For 8 films with (110) faces that contain arsenic we list here the minimum direct gap and electron affinity, which were obtained from calculations with HSE06, carried out in VASP 6.6.1. All structures had first been relaxed with PBE, and the present calculations were carried out on these relaxed structures.

```
crystal,crystal structure,film,minimum direct gap (eV),electron affinity (eV)
In2BiAs(110),–,"10 Å, As at the surface",0.406,4.450
AlAs(110),zinc blende,10.1 Å,1.942,4.342
BAs(110),zinc blende,10.2 Å,2.411,4.427
Al2AsP(110),–,"8 Å, As at the surface",2.361,4.063
MgSnAs2(110),I-42d,8.7 Å,1.712,4.109
RuOsAs4(110),P2/m,5.3 Å,0.957,4.256
InAs(110),zinc blende,6.6 Å,1.433,4.173
LiCdAs(110),half-Heusler,6.7 Å,1.192,3.515
```

Of the crystals listed, In2BiAs(110) has the largest electron affinity, 4.450 eV, and LiCdAs(110) the smallest, at 3.515 eV. In this table the minimum direct gap does not follow the electron affinity in any evident manner. With respect to electron affinity, In2BiAs(110) and BAs(110) are almost alike, at 4.450 eV and 4.427 eV, yet the minimum direct gap is 0.406 eV for the one and 2.411 eV for the other.